We calculated the maximum shift of a host atom and gap between filled and empty levels of 8 point defects in crystals that contain hafnium with PBEsol in VASP. The table gives the values.

| crystal | crystal structure | defect | max. shift of a host atom (Å) | gap between filled and empty levels (eV) |
|---|---|---|---|---|
| Zr3HfO8 | Amm2 | Hf-on-Zr antisite (site 1 of 2), cell of 24 atoms | 0.020 | 4.109 |
| ZrHfTi2O8 | I-4m2 | Hf-on-Ti antisite (site 2 of 2), cell of 36 atoms | 0.108 | 3.621 |
| HfTi3O8 | C2/m | Hf-on-Ti antisite (site 1 of 2), cell of 36 atoms | 0.130 | 2.061 |
| Hf2GeSnO8 | Cmmm | Ge-on-Hf antisite, cell of 24 atoms | 0.141 | 1.731 |
| HfO2 | P4_2/nmc | Hf interstitial, cell of 25 atoms | 0.204 | 0.948 |
| ZrHf3O8 | Pmm2 | Li interstitial, cell of 25 atoms | 0.205 | 0.000 |
| HfSiO4 | Cmmm | Si-on-Hf antisite, cell of 24 atoms | 0.237 | 2.162 |
| ZrHfO4 | Pmmn | Hf vacancy, cell of 47 atoms | 0.254 | 0.000 |

Crystals with a larger maximum shift of a host atom mostly had a smaller gap between filled and empty levels. The Si-on-Hf antisite in HfSiO4 did not follow this tendency. Its maximum shift of a host atom was larger than that of the Ge-on-Hf antisite in Hf2GeSnO8 (0.237 Å against 0.141 Å), yet its gap between filled and empty levels was larger, at 2.162 eV against 1.731 eV.